## Change in volume per atom and substitution energy computed for point defects in crystals that contain germanium

For 8 point defects in crystals that contain germanium, change in volume per atom and substitution energy were calculated with r2SCAN using VASP 6.6.1 and are tabulated below.

```
crystal    crystal structure                      defect  change in volume (%)  substitution energy (eV)
Zn4GeSnO8              F-43m  Al-doped, cell of 28 atoms                 −0.41                    −2.787
Si2GeC                  P3m1  Sb-doped, cell of 36 atoms                  1.92                     1.900
SiGe5N8                 R-3m  Bi-doped, cell of 28 atoms                  5.61                     4.585
ZrHfGe2O8                I-4  In-doped, cell of 24 atoms                  3.95                     2.897
Ge                     Pm-3m  Sn-doped, cell of 32 atoms                  1.52                     0.297
Si2Ge3C                 P3m1  Ga-doped, cell of 24 atoms                  0.01                     0.129
SiGeSnN4                Imma  Al-doped, cell of 28 atoms                 −0.29                    −1.395
WGe2                  I4/mmm  Al-doped, cell of 27 atoms                 −0.18                    −0.824
```

At 5.61 %, the change in volume per atom of Bi-doped SiGe5N8 is the largest change in volume per atom in the table. At −0.41 %, that of Al-doped Zn4GeSnO8 is the smallest change in volume per atom. Ordered by change in volume per atom, the crystals are also ordered by substitution energy, with no exception. Each defect is neutral, and its energy assumes exchange of atoms with the pure elements.